**Calculated effective electron mass, formation energy, effective hole mass and minimum direct gap of crystals of space group Cm**

VASP 6.6.1 calculations at the PBEsol level gave the effective electron mass, formation energy, effective hole mass and minimum direct gap of 9 crystals of space group Cm shown in the table.

\begin{tabular}{lrrrr}
\hline
crystal & electron mass (mₑ) & formation energy (eV/atom) & hole mass (mₑ) & minimum direct gap (eV) \\
\hline
Y2Al3GaN6 & 0.29 & -1.263 & 1.37 & 2.49 \\
Mg3PbTe2Se2 & 0.25 & -0.801 & 0.67 & 2.05 \\
Sc2Al3InN6 & 0.55 & -1.245 & 0.88 & 1.95 \\
GaIn2B3N6 & 0.33 & -0.322 & 0.60 & 1.44 \\
Sc2Cd3SnO8 & 0.30 & -2.027 & 3.69 & 1.20 \\
Na2HgSiTeSe3 & 0.14 & -0.568 & 0.81 & 0.91 \\
Mg2Zn5CdO8 & 0.18 & -1.725 & 0.69 & 0.81 \\
Al2In4As3P3 & 0.06 & -0.284 & 0.13 & 0.68 \\
SnPI & 0.23 & -0.078 & 0.60 & 0.52 \\
\hline
\end{tabular}

The effective hole mass and the formation energy tend to change in opposite directions: crystals with a larger effective hole mass mostly have a lower formation energy. This does not hold for Sc2Al3InN6 and Mg2Zn5CdO8: Sc2Al3InN6 has the larger effective hole mass of the two, 0.88 mₑ compared with 0.69 mₑ, while its formation energy of −1.245 eV/atom is higher than the −1.725 eV/atom of Mg2Zn5CdO8.